**Computed formation energy and effective electron mass of crystals that contain tin**

We calculated formation energy and effective electron mass for 15 crystals that contain tin. The method was PBE. The program was ABINIT. The results are listed below.

| crystal | structure | formation energy (eV/atom) | electron mass (mₑ) |
|---|---|---|---|
| BaSnO3 | cubic perovskite | -2.1336 | 0.120 |
| SnO2 | rutile | -1.5666 | 0.159 |
| HfSnO4 | P-4m2 | -2.4216 | 0.281 |
| Si4SnC5 | I-4m2 | 0.0146 | 0.301 |
| HfGe2SnO8 | C222 | -1.9546 | 0.336 |
| Cs4SnO4 | C2/c | -1.4283 | 0.380 |
| Si7SnC8 | P3m1 | -0.0606 | 0.390 |
| ZrSn3C4 | P-43m | 0.5647 | 0.402 |
| TiSnPb2O6 | R3m | -1.7903 | 0.418 |
| CsRbSnI4Br2 | Cm | -1.1320 | 0.444 |
| CsKSnH6O6 | R3 | -1.3021 | 0.446 |
| Ba2TiSnO6 | Fm-3m | -2.6205 | 0.466 |
| BaSrTiSnO6 | F-43m | -2.6204 | 0.470 |
| SnC7 | P-43m | 1.3187 | 0.495 |
| SnSiO4 | C2 | -1.9892 | 0.694 |

The formation energy ranges from -2.6205 eV/atom for Ba2TiSnO6 to 1.3187 eV/atom for SnC7. Sorting by formation energy gives no clear order in effective electron mass. HfGe2SnO8 and SnSiO4 are close in formation energy (-1.9546 eV/atom and -1.9892 eV/atom). They are far apart in effective electron mass (0.336 mₑ and 0.694 mₑ).